Listed are 8 films that contain lithium. For each, band gap, electron affinity and ionisation energy were calculated with PBE+D3, using CP2K. Crystal structures were relaxed with PBE before these calculations.

| crystal | crystal structure | film | band gap (eV) | electron affinity (eV) | ionisation energy (eV) |
|---|---|---|---|---|---|
| CsLiBr2(100) | P4/nmm | 7.8 Å | 4.01 | 1.8 | 5.85 |
| LiCuO(110) | I4/mmm | 12.0 Å | 1.52 | 2.4 | 3.93 |
| LiMgH3(11-20) | R3c | 9.9 Å | 3.13 | 2.5 | 5.59 |
| Na3Li3Sb2(11-20) | P3m1 | 7.6 Å | 0.67 | 2.7 | 3.35 |
| Li2O(111) | antifluorite | 10.7 Å | 3.31 | 0.8 | 4.11 |
| Cs2LiCl3(110) | Cmcm | 12.6 Å | 4.32 | 1.2 | 5.51 |
| LiGaAsI(11-20) | R3m | 12.4 Å | 1.09 | 3.9 | 5.03 |
| NaLiAl2S4(11-20) | P3m1 | 9.6 Å | 2.23 | 3.6 | 5.83 |

Band gap: maximum 4.32 eV for Cs2LiCl3(110), minimum 0.67 eV for Na3Li3Sb2(11-20). In most cases, the larger the electron affinity, the smaller the band gap. CsLiBr2(100) and Li2O(111) do not follow this tendency. The electron affinity of CsLiBr2(100) is larger (1.8 eV vs. 0.8 eV), yet its band gap is larger than that of Li2O(111) (4.01 eV vs. 3.31 eV).